### Crystals that contain arsenic: calculated minimum optical phonon frequency, maximum zone-centre phonon frequency without LO shift and estimated Vickers hardness

For each of the 11 crystals that contain arsenic below, the minimum optical phonon frequency, maximum zone-centre phonon frequency without LO shift and estimated Vickers hardness were calculated with MACE-MPA-0+D3(BJ), using MACE.

| crystal | min. optical phonon at Γ (cm⁻¹) | max. phonon at Γ, no LO shift (cm⁻¹) | estimated Vickers hardness (GPa) |
|---|---|---|---|
| Al3In2As4P (Imm2) | 50.72 | 400.6 | 4.5 |
| In6SbAs5 (P3m1) | 22.45 | 221.0 | 2.8 |
| Al6SbAs5 (P3m1) | 40.22 | 376.3 | 5.0 |
| In4SbAsP2 (P-42m) | 49.19 | 302.7 | 3.3 |
| In4SbAs2P (P3m1) | 29.74 | 316.4 | 3.0 |
| Al4As2PN (I-4) | 112.55 | 557.9 | 6.0 |
| In5SbAs2P2 (Imm2) | 35.72 | 315.4 | 3.2 |
| Al3SbAs2 (Pm) | 55.12 | 352.5 | 4.6 |
| AlGa2AsP2 (P3m1) | 65.72 | 425.5 | 6.2 |
| Ga5InAs6 (P3m1) | 31.72 | 259.1 | 4.6 |
| Al4SbAs2P (P3m1) | 52.92 | 439.2 | 5.0 |

- In terms of estimated Vickers hardness, AlGa2AsP2 comes top with 6.2 GPa and In6SbAs5 bottom with 2.8 GPa.
- The minimum optical phonon frequency and the estimated Vickers hardness tend to go up and down together across the table.
- Compare Ga5InAs6 and In4SbAsP2: the estimated Vickers hardness is higher for Ga5InAs6 (4.6 GPa as opposed to 3.3 GPa), yet the minimum optical phonon frequency of Ga5InAs6 is lower, at 31.72 cm⁻¹ against 49.19 cm⁻¹.
- Likewise, Al6SbAs5 has a higher estimated Vickers hardness than Al3In2As4P (5.0 GPa and 4.5 GPa respectively), although its minimum optical phonon frequency, 40.22 cm⁻¹, is lower than the 50.72 cm⁻¹ found for Al3In2As4P.
- The 6 crystals that contain aluminium have a mean estimated Vickers hardness of 5.2 GPa. For the remainder the mean is 3.4 GPa.